Table of distance to the site's neighbours, density of states near the Fermi level and change in volume per atom for point defects in crystals that contain selenium

Calculations with PBE in GPAW 26.7.0 were carried out for 8 point defects in crystals that contain selenium, and the resulting distance to the site's neighbours, density of states near the Fermi level and change in volume per atom are tabulated below.

```
crystal,crystal structure,defect,mean distance to neighbours (Å),DOS within 0.4 eV of the Fermi level (states/eV per atom),change in volume (%)
RhSe2,Pa-3,12.5% Sb,2.597,0.6,2.139
Cd2SeS,R-3m,14.3% Br,2.991,0.1,1.041
Cu3AsSe4,I-42m,"Sn-doped, cell of 32 atoms",2.602,0.4,0.919
Cu2SeS,P3m1,16.7% Sb,2.615,0.3,0.612
NiAsSe,P2_13,"Ge-doped, cell of 24 atoms",2.462,0.5,-0.245
PdSe2,Pa-3,"As-doped, cell of 24 atoms",2.539,0.6,-0.543
Ti3SeS2,P-6m2,8.33% V,2.509,0.4,-0.797
Cd3Se2S,P-3m1,"Ga-doped, cell of 24 atoms",2.758,0.1,-0.982
```

The distance to the site's neighbours and the change in volume per atom do not appear to be related in any clear way here. A similar distance to the site's neighbours does not imply a similar change in volume per atom: RhSe2 with 12.5% Sb and Cu2SeS with 16.7% Sb have 2.597 Å and 2.615 Å but 2.139 % and 0.612 %.